### Films that contain caesium: calculated electron affinity, ionisation energy and minimum direct gap

This table gives the electron affinity, ionisation energy and minimum direct gap for 7 films that contain caesium. The values come from calculations with LDA, done in CP2K. The structures used here come from an earlier relaxation with PBEsol.

| crystal | crystal structure | film | electron affinity (eV) | ionisation energy (eV) | minimum direct gap (eV) |
|---|---|---|---|---|---|
| CsBrF(110) | I4/mmm | 9.1 Å | 3.4 | 5.858 | 2.5 |
| CsHClF(010) | Ima2 | 6.9 Å | 2.0 | 6.864 | 4.8 |
| CsI3(010) | Pnma | 17.0 Å | 4.2 | 5.833 | 1.7 |
| Cs2S3(100) | Cmc2_1 | 11.4 Å | 3.0 | 4.301 | 1.3 |
| CsRbSiI5Br(010) | Imm2 | 4.0 Å | 4.8 | 5.657 | 0.9 |
| CsInTe3(010) | P2_1/c | 6.6 Å | 3.1 | 4.603 | 1.6 |
| Cs2InAgF6(110) | Fm-3m | 12.7 Å | 4.4 | 6.304 | 1.9 |

In most cases, a larger minimum direct gap goes with a higher ionisation energy. CsBrF(110) and Cs2InAgF6(110) go against this tendency. The minimum direct gap of CsBrF(110) is larger, 2.5 eV against 1.9 eV. Yet its ionisation energy is lower, 5.858 eV against 6.304 eV. The minimum direct gap is largest for CsHClF(010), with 4.8 eV. It is smallest for CsRbSiI5Br(010), with 0.9 eV.